**Computed values: mean nearest-neighbour distance and band gap of films that contain antimony**

Below are the mean nearest-neighbour distance and band gap of 9 films that contain antimony. We calculated them with PBEsol, using VASP.

| crystal | crystal structure | film | mean nearest-neighbour distance (Å) | band gap (eV) |
|---|---|---|---|---|
| Al2GaSb3(010) | Cm | 6.5 Å | 2.66 | 0.0 |
| Bi3SbAs2(100) | – | 11 Å, Sb at the surface | 2.77 | 0.0 |
| CrSb2(101) | I4/mcm | 8.5 Å | 2.71 | 0.0 |
| TiGeSb(100) | P4/nmm | 3.7 Å | 2.62 | 0.0 |
| NiSb(11-20) | NiAs type | 7.8 Å | 2.50 | 0.0 |
| Sb2Te3(010) | Immm | 9.4 Å | 2.98 | 0.0 |
| Mg4AlSb(11-20) | R-3m | 9.4 Å | 2.77 | 0.0 |
| AlBSb2(11-20) | R3m | 8.0 Å | 2.36 | 0.3 |
| AlInSbP(11-20) | R3m | 8.5 Å | 2.47 | 1.0 |

Here mean nearest-neighbour distance and band gap mostly move in opposite directions. A larger mean nearest-neighbour distance usually comes with a smaller band gap. AlInSbP(11-20) is an exception. Its mean nearest-neighbour distance is larger than that of AlBSb2(11-20) (2.47 Å against 2.36 Å). Yet its band gap is larger: 1.0 eV against 0.3 eV. The largest mean nearest-neighbour distance belongs to Sb2Te3(010), with 2.98 Å. The smallest mean nearest-neighbour distance belongs to AlBSb2(11-20), with 2.36 Å.